We calculated the electron affinity, surface energy, band gap and ionisation energy of 11 films with (11-20) faces with PBEsol, using PySCF 2.15.1, and collect the results here.

```json
[
  {"crystal": "Cd2SeS(11-20)", "crystal structure": "P3m1", "film": "6.3 Å", "electron affinity (eV)": 4.06, "surface energy (J/m²)": 0.36, "band gap (eV)": 1.92, "ionisation energy (eV)": 5.98},
  {"crystal": "YHSe(11-20)", "crystal structure": "P-6m2", "film": "3.8 Å", "electron affinity (eV)": 4.91, "surface energy (J/m²)": 1.04, "band gap (eV)": 0.78, "ionisation energy (eV)": 5.68},
  {"crystal": "Cd2HgSeS2(11-20)", "crystal structure": "P3m1", "film": "8.4 Å", "electron affinity (eV)": 4.38, "surface energy (J/m²)": 0.32, "band gap (eV)": 1.25, "ionisation energy (eV)": 5.63},
  {"crystal": "CdHgSeS(11-20)", "crystal structure": "R3m", "film": "6.4 Å", "electron affinity (eV)": 4.37, "surface energy (J/m²)": 0.33, "band gap (eV)": 1.20, "ionisation energy (eV)": 5.57},
  {"crystal": "Cd5Te4Se(11-20)", "crystal structure": "R3m", "film": "6.8 Å", "electron affinity (eV)": 3.71, "surface energy (J/m²)": 0.28, "band gap (eV)": 1.55, "ionisation energy (eV)": 5.26},
  {"crystal": "AgInTe2(11-20)", "crystal structure": "P3m1", "film": "6.8 Å", "electron affinity (eV)": 4.32, "surface energy (J/m²)": 0.21, "band gap (eV)": 0.74, "ionisation energy (eV)": 5.06},
  {"crystal": "Al2TeC(11-20)", "crystal structure": "R3m", "film": "3.6 Å", "electron affinity (eV)": 3.56, "surface energy (J/m²)": 0.55, "band gap (eV)": 1.40, "ionisation energy (eV)": 4.96},
  {"crystal": "CdSnSb2(11-20)", "crystal structure": "P3m1", "film": "4.6 Å", "electron affinity (eV)": 4.02, "surface energy (J/m²)": 0.32, "band gap (eV)": 0.94, "ionisation energy (eV)": 4.96},
  {"crystal": "HgTe(11-20)", "crystal structure": "wurtzite", "film": "11.5 Å", "electron affinity (eV)": 4.03, "surface energy (J/m²)": 0.14, "band gap (eV)": 0.86, "ionisation energy (eV)": 4.89},
  {"crystal": "SnPbTeS(11-20)", "crystal structure": "R3m", "film": "4.3 Å", "electron affinity (eV)": 3.50, "surface energy (J/m²)": 0.25, "band gap (eV)": 1.13, "ionisation energy (eV)": 4.63},
  {"crystal": "Sn5Te4Se(11-20)", "crystal structure": "R-3m", "film": "8.8 Å", "electron affinity (eV)": 4.05, "surface energy (J/m²)": 0.33, "band gap (eV)": 0.42, "ionisation energy (eV)": 4.47}
]
```

In this table, Cd2SeS(11-20) has the highest ionisation energy, at 5.98 eV, and Sn5Te4Se(11-20) the lowest, at 4.47 eV. The electron affinity and the ionisation energy tend to move in the same direction here, so crystals with a larger electron affinity generally have a higher ionisation energy. Compare Sn5Te4Se(11-20) and Al2TeC(11-20). The electron affinity is larger for Sn5Te4Se(11-20) (4.05 eV against 3.56 eV), but the ionisation energy of Sn5Te4Se(11-20) is lower (4.47 eV against 4.96 eV), contrary to the trend. The electron affinity of Cd2SeS(11-20) (4.06 eV) is close to that of Sn5Te4Se(11-20) (4.05 eV), yet their ionisation energy differs clearly, at 5.98 eV and 4.47 eV.